The table below lists the lattice parameter c and volume per atom of 10 crystals of space group C222 that contain selenium, as calculated with PBEsol in VASP 6.6.1.

| crystal | c (Å) | volume per atom (Å³) |
|---|---|---|
| Sn2Se6C | 7.22 | 32.97 |
| Hg3Te2Se | 6.40 | 32.68 |
| Cd2TeSe | 6.29 | 31.09 |
| Ge2Se6C | 6.90 | 29.39 |
| Hg5TeSe2S2 | 6.13 | 28.61 |
| RbGa4Tl3Te4Se4 | 6.68 | 28.17 |
| Zn3Te2Se | 5.93 | 26.03 |
| Ge2BiSb3Se8 | 8.03 | 25.82 |
| Sc2In2GeSnSe8 | 7.84 | 24.31 |
| Ti8SeC2S | 6.36 | 15.59 |

No crystal in the table exceeds Sn2Se6C in volume per atom, which reaches 32.97 Å³ there, and none falls below Ti8SeC2S, at 15.59 Å³. There is no obvious connection here between volume per atom and lattice parameter c. A similar volume per atom does not mean a similar lattice parameter c. For Zn3Te2Se the values are 26.03 Å³ and 5.93 Å, for Ge2BiSb3Se8 they are 25.82 Å³ and 8.03 Å.

It should be borne in mind that such calculations say nothing about whether each of these crystals can be prepared. Some are known only on paper.